### Table of crystals of space group I4_1/a that contain oxygen with band gaps

The following table holds band gaps of 8 crystals of space group I4_1/a that contain oxygen, as computed with r2SCAN+rVV10 in VASP 6.6.1. The structures come from an earlier relaxation with PBEsol, a different method from the one used here. The column of mean atomic mass comes from the chemical formula alone.

| crystal | mean atomic mass (u) | band gap (eV) |
|---|---|---|
| SrWO4 | 55.91 | 4.73 |
| YTaO4 | 55.64 | 4.83 |
| ZrHfO4 | 55.62 | 4.84 |
| NaReO4 | 45.53 | 3.82 |
| YNbO4 | 40.97 | 4.27 |
| VInO4 | 38.29 | 2.00 |
| YAsO4 | 37.97 | 4.53 |
| YVO4 | 33.97 | 3.08 |

We see a general tendency for a higher mean atomic mass to go with a larger band gap. Compare SrWO4 with ZrHfO4: the mean atomic mass of SrWO4 is higher (55.91 u against 55.62 u), and still its band gap is smaller, at 4.73 eV against 4.84 eV.

A close match in mean atomic mass (38.29 u for VInO4, 37.97 u for YAsO4) goes with a clear difference in band gap (2.00 eV against 4.53 eV). The band gap climbs steadily down the group: YVO4 3.08 eV, YNbO4 4.27 eV, YTaO4 4.83 eV. Only one element differs between neighbours.